Crystals of space group P4/mmm and their Fermi velocity, formation energy and lattice parameter a

Below are the Fermi velocity, formation energy and lattice parameter a of 7 crystals of space group P4/mmm. All values come from optB88-vdW calculations run in VASP 6.6.1.

| crystal | mean Fermi velocity (×10⁵ m/s) | formation energy (eV/atom) | a (Å) |
|---|---|---|---|
| TiNbN2 | 7.4 | -1.497 | 3.08 |
| NbIr | 6.2 | -0.572 | 2.88 |
| NbRh | 6.0 | -0.436 | 2.86 |
| TaNbRu2 | 3.8 | -0.266 | 3.06 |
| TaCo2Ru | 3.2 | -0.240 | 3.74 |
| Ta3In | 3.6 | 0.069 | 3.44 |
| AlW | 7.6 | 0.080 | 2.71 |

Crystals with a higher Fermi velocity mostly have a smaller lattice parameter a, though not in every case. Against this trend, TiNbN2 has a higher Fermi velocity than NbRh (7.4 ×10⁵ m/s and 6.0 ×10⁵ m/s), but its lattice parameter a of 3.08 Å is larger than the 2.86 Å of NbRh.